Here we compare 7 crystals of space group Cmc2_1 in terms of their maximum zone-centre phonon frequency without LO shift, minimum optical phonon frequency and volume per atom. The values were computed with PET-MAD-S 1.6, using UPET 0.3.1.

```
crystal    max. phonon at Γ, no LO shift (cm⁻¹)  min. optical phonon at Γ (cm⁻¹)  volume per atom (Å³)
GeSn3C2                                     597                             59.4                  19.5
Rb2S3                                       460                             45.1                  30.6
Ga3SbN2                                     584                             73.4                  15.6
Ag2SnSeS2                                   347                             17.9                  25.6
Ga3AsN2                                     601                             94.7                  14.4
Cs2S3                                       452                             32.4                  34.8
Ga3PN2                                      613                            108.1                  13.8
```

Of the crystals in the table, Cs2S3 has the largest volume per atom, at 34.8 Å³, and Ga3PN2 the smallest, at 13.8 Å³. On the whole, the minimum optical phonon frequency is lower in crystals whose volume per atom is larger, although not in every case.

Compare Rb2S3 with Ag2SnSeS2. Although Rb2S3 has the larger volume per atom (30.6 Å³ versus 25.6 Å³), its minimum optical phonon frequency of 45.1 cm⁻¹ is higher than that of Ag2SnSeS2, which is 17.9 cm⁻¹. Averaged over the 3 crystals that contain sulfur, the volume per atom is 30.3 Å³, compared with 15.8 Å³ for the remaining ones.